## Minimum optical phonon frequency, Debye temperature and elastic constant C44 across crystals of space group Pa-3

The values below are calculated with PBE in VASP 6.6.1 and cover the minimum optical phonon frequency, Debye temperature and elastic constant C44 of 10 crystals of space group Pa-3.

| crystal | min. optical phonon at Γ (cm⁻¹) | elastic Debye temperature (K) | C44 (GPa) |
|---|---|---|---|
| MgTe2 | 55.3 | 219 | 22.9 |
| PdSe2 | 68.1 | 195 | 24.4 |
| CdS2 | 48.3 | 263 | 24.6 |
| NiAs2 | 98.8 | 368 | 39.7 |
| PtSb2 | 71.7 | 266 | 43.8 |
| ZnS2 | 74.0 | 368 | 45.7 |
| RuTe2 | 98.6 | 347 | 65.2 |
| PtAs2 | 97.5 | 355 | 66.7 |
| RuSe2 | 131.1 | 432 | 76.6 |
| SnO2 | 97.0 | 542 | 101.9 |

The minimum optical phonon frequency ranges from 48.3 cm⁻¹ for CdS2 to 131.1 cm⁻¹ for RuSe2. The minimum optical phonon frequency and the Debye temperature follow a common tendency, with a higher minimum optical phonon frequency generally going with a higher Debye temperature.

NiAs2 departs from this trend: its minimum optical phonon frequency is higher than that of SnO2 (98.8 cm⁻¹ against 97.0 cm⁻¹), yet its Debye temperature is lower (368 K against 542 K). Although the minimum optical phonon frequency of NiAs2 (98.8 cm⁻¹) is close to that of SnO2 (97.0 cm⁻¹), the two differ clearly in Debye temperature, with 368 K and 542 K.